The following table collects calculated defect formation energy, outward shift of the neighbours and density of states near the Fermi level for 11 carbon vacancies. We obtain them with PBE in Quantum ESPRESSO.

| crystal | crystal structure | defect | defect formation energy (eV) | mean outward shift of neighbours (Å) | DOS within 0.4 eV of the Fermi level (states/eV per atom) |
|---|---|---|---|---|---|
| Si5Ge2C3 | P3m1 | C vacancy (site 2 of 3), cell of 29 atoms | −1.6 | −0.259 | 0.21 |
| Nb2AlC | P6_3/mmc | C vacancy, cell of 31 atoms | 2.5 | 0.010 | 0.44 |
| ZrSiC2 | Pmc2_1 | C vacancy (4-fold site), cell of 31 atoms | 1.0 | 0.030 | 0.17 |
| Zr3CN | R3c | C vacancy, cell of 29 atoms | 1.6 | 0.052 | 0.66 |
| ZrTa2C3 | P-3m1 | C vacancy (next to 3 Ta and 3 Zr), cell of 23 atoms | 1.1 | 0.061 | 0.32 |
| Hf2InC | P6_3/mmc | C vacancy, cell of 31 atoms | 3.4 | 0.070 | 0.35 |
| Hf2Ti3C2N3 | R3m | C vacancy (next to 3 Hf and 3 Ti), cell of 39 atoms | 1.4 | 0.077 | 0.35 |
| Ti4C3N | R-3m | C vacancy (site 2 of 2), cell of 31 atoms | 1.0 | 0.078 | 0.28 |
| TiTa2Nb2C5 | Cm | C vacancy (site 4 of 5), cell of 29 atoms | 0.2 | 0.080 | 0.33 |
| ZrC | rock salt | C vacancy, cell of 31 atoms | 1.1 | 0.082 | 0.23 |
| TiC | rock salt | C vacancy, cell of 31 atoms | −1.0 | 0.083 | 0.23 |

The outward shift of the neighbours ranges from −0.259 Å for the C vacancy in Si5Ge2C3 to 0.083 Å for the C vacancy in TiC. Knowing the outward shift of the neighbours of a crystal in this table tells us little about its defect formation energy. A similar outward shift of the neighbours, 0.082 Å for the C vacancy in ZrC and 0.083 Å for the C vacancy in TiC, does not bring a similar defect formation energy. The values are 1.1 eV and −1.0 eV. All defects here carry no charge, and their energies assume that atoms are exchanged with the pure elements.